Calculated lattice parameter c and lattice parameter b of crystals of space group P2/c that contain oxygen

For 15 crystals of space group P2/c that contain oxygen, the lattice parameter c and lattice parameter b were calculated in UPET 0.3.1 with PET-MAD-S 1.6, and the table collects the results.

```
crystal    c (Å)   b (Å)
YNbO4       5.32  5.4312
YTaO4       5.30  5.4477
VGaO4       4.76  5.4784
HfTiO4      5.71  5.5004
ZrTiO4      5.72  5.5200
GeSnO4      4.99  5.5204
AlAgTe2O8   5.01  5.5733
VInO4       4.95  5.6422
ZrHfO4      6.00  5.6655
ScTaO4      5.11  5.6702
MgWO4       4.93  5.6761
AlAgMo2O8   4.84  5.6872
LaTaO4      5.47  5.6923
ZnWO4       4.92  5.7047
TaInO4      5.16  5.7839
```

The smallest lattice parameter b in the table belonged to YNbO4 (5.4312 Å), the largest to TaInO4 (5.7839 Å). We saw no clear link between the lattice parameter b and the lattice parameter c of these crystals. The series ScTaO4 5.6702 Å, YTaO4 5.4477 Å, LaTaO4 5.6923 Å differed in one element only, taken down a group, but the lattice parameter b showed no steady trend.